## Band gaps across a set of crystals that contain aluminium

The table lists 6 crystals that contain aluminium together with their band gaps, as calculated with LDA+SOC in GPAW. For the geometry, we relied on structures relaxed earlier with PBE. The mean atomic mass is given by the formula of each crystal and is not an output of the calculations.

| crystal | structure | mean atomic mass (u) | band gap (eV) |
|---|---|---|---|
| Al2GaP3 | Cmc2_1 | 36.1 | 1.6 |
| Al2GaP3 | Cm | 36.1 | 1.5 |
| Al3GaAs2P2 | Pm | 45.3 | 1.3 |
| Al4Sb3P | P-43m | 63.0 | 0.5 |
| Al4SbAs2P | Amm2 | 51.3 | 0.5 |
| La3AlB | Pm-3m | 90.9 | 0.0 |

As a rough rule here, the larger the band gap, the lower the mean atomic mass. The mean band gap is 1.5 eV among the 3 crystals that contain gallium and 0.3 eV among those that don't.